# Debye temperature and elastic constant C33 of crystals that contain cobalt

This table gathers 13 crystals that contain cobalt and gives the Debye temperature and elastic constant C33 of each, as EAM predicts them in LAMMPS.

| crystal | elastic Debye temperature (K) | C33 (GPa) |
|---|---|---|
| Fe7CoNi5Pt (P4mm) | 325.11 | 146.48 |
| FeCoNi (I4mm) | 383.26 | 173.78 |
| FeCo2Ni (I-4m2) | 383.71 | 186.36 |
| Co5Ni2Pt3 (P4/mmm) | 307.48 | 212.90 |
| Co2NiCu (P4/mmm) | 414.51 | 214.19 |
| Fe6Co6NiPt (P4mm) | 390.40 | 221.11 |
| Fe5Co4Pd (P4/m) | 404.67 | 221.75 |
| CoCu2Pt (R3m) | 271.94 | 239.80 |
| CoNi4Cu2Pt (P3m1) | 341.50 | 245.54 |
| CoNiCu3Pt (P3m1) | 309.18 | 258.55 |
| FeCo4Ni (P3m1) | 390.19 | 317.50 |
| AlCoNi (P3m1) | 468.87 | 318.09 |
| FeCoPt2 (R-3m) | 270.24 | 323.94 |

No crystal here has an elastic constant C33 above that of FeCoPt2, 323.94 GPa, and none falls below that of Fe7CoNi5Pt, 146.48 GPa. The elastic constants C33 scatter without a clear trend when we order the crystals by Debye temperature.

Whether every one of these crystals can be made is a question such calculations leave open. Some exist only on paper.